Using SevenNet at the SevenNet-l3i5 level, we have calculated the density and mean nearest-neighbour distance of 8 crystals of two elements. The results are collected in the table below.

```
crystal	structure	density (g/cm³)	mean nearest-neighbour distance (Å)
MgH2	Pbcn	1.453	1.921
Si7C	Cm	2.451	2.143
Cr3Ge	Pm-3n	7.863	2.362
FeCo7	P4/mmm	8.867	2.442
CoPd	WC type	10.174	2.648
Al3Rh	Cu3Au type	5.260	2.738
IrPb	NiAs type	15.272	2.812
Nb3Sn	Cu3Au type	8.654	2.999
```

A higher density is, for the most part, accompanied by a larger mean nearest-neighbour distance. One exception is FeCo7 relative to Al3Rh. The density is 8.867 g/cm³ for FeCo7 and 5.260 g/cm³ for Al3Rh, but the mean nearest-neighbour distance of FeCo7, 2.442 Å, is smaller than the 2.738 Å of Al3Rh. A second counter-example is provided by CoPd and Nb3Sn, where CoPd has the higher density (10.174 g/cm³ and 8.654 g/cm³, respectively) but its mean nearest-neighbour distance is smaller (2.648 Å and 2.999 Å, respectively). Values of the mean nearest-neighbour distance range from 1.921 Å for MgH2 to 2.999 Å for Nb3Sn.